Listed below are 13 crystals that contain scandium together with their band gap, mean nearest-neighbour distance and formation energy. These values were obtained from PBEsol calculations in GPAW.

```
crystal     structure  band gap (eV)  mean nearest-neighbour distance (Å)  formation energy (eV/atom)
Sc4As3P         Pm-3m            0.0                                2.687                      -1.447
ScAgSi          P-62m            0.0                                2.642                      -0.630
Sc6GaBiC2      P4/mmm            0.0                                2.411                      -0.759
ScTiCo4         F-43m            0.0                                2.488                      -0.348
Sc2PCl           Fmmm            0.0                                2.583                      -1.249
Sc2BeP2Te       P-6m2            0.2                                2.356                      -0.767
YScAlN3          Amm2            0.3                                2.132                      -1.489
Sc4InN5          I4/m            0.9                                2.188                      -1.604
ScInCdO4          R3m            1.2                                2.104                      -2.114
Cs2ScCuCl6      P-3m1            1.7                                2.707                      -1.860
CuScO2       P6_3/mmc            2.3                                1.898                      -2.405
Sc2Al3InN6       P31m            2.6                                1.946                      -1.211
LuScTi2O7        C2/c            3.6                                1.884                      -3.338
```

Of the crystals in the table, ScTiCo4 has the highest formation energy, at -0.348 eV/atom, and LuScTi2O7 has the lowest, at -3.338 eV/atom. As a rule, though not without exceptions, the crystals with the higher formation energy are those with the smaller band gap. One exception is Sc2Al3InN6, compared with Sc4InN5. Although the formation energy of Sc2Al3InN6 is higher (-1.211 eV/atom against -1.604 eV/atom), its band gap (2.6 eV) is larger than that of Sc4InN5 (0.9 eV). Averaged over the 3 crystals that contain oxygen, the formation energy is -2.619 eV/atom. For the others, the average is -1.136 eV/atom. The band gaps here are from PBEsol, which usually gives smaller values than measurement.